Calculated density and formation energy of crystals that contain indium

This table contains 15 crystals that contain indium. For each, the density and formation energy were calculated with r2SCAN in the unnamed code.

| crystal | structure | density (g/cm³) | formation energy (eV/atom) |
|---|---|---|---|
| InB2SbP2 | P3m1 | 4.8 | 0.17 |
| Ba4Mg2In2SiGe3 | Fmm2 | 4.7 | −0.54 |
| InAu12Sb3 | Fmm2 | 15.4 | 0.04 |
| In3Sb2P | P3m1 | 5.4 | −0.23 |
| Zr2InN | P6_3/mmc | 7.4 | −1.23 |
| InSn | C2/m | 7.2 | 0.12 |
| GaIn7Sb7As | Cm | 5.6 | −0.25 |
| InPbAsSe | R3m | 5.9 | −0.33 |
| InCuAgPd | F-43m | 10.2 | −0.18 |
| YScIn2N4 | R-3m | 6.8 | −0.98 |
| InPd4Sn2Sb | I4/mmm | 9.0 | −0.24 |
| TiInO3 | cubic perovskite | 6.0 | −2.28 |
| In4Ni6AuPd | Pmm2 | 9.4 | −0.06 |
| BaIn2 | P4/nmm | 5.9 | −0.60 |
| Y3Mg2In | P-3m1 | 4.4 | −0.34 |

In this set, the density does not follow the formation energy in any clear way. InB2SbP2 shows the highest formation energy in the table, 0.17 eV/atom. The lowest formation energy, −2.28 eV/atom, belongs to TiInO3.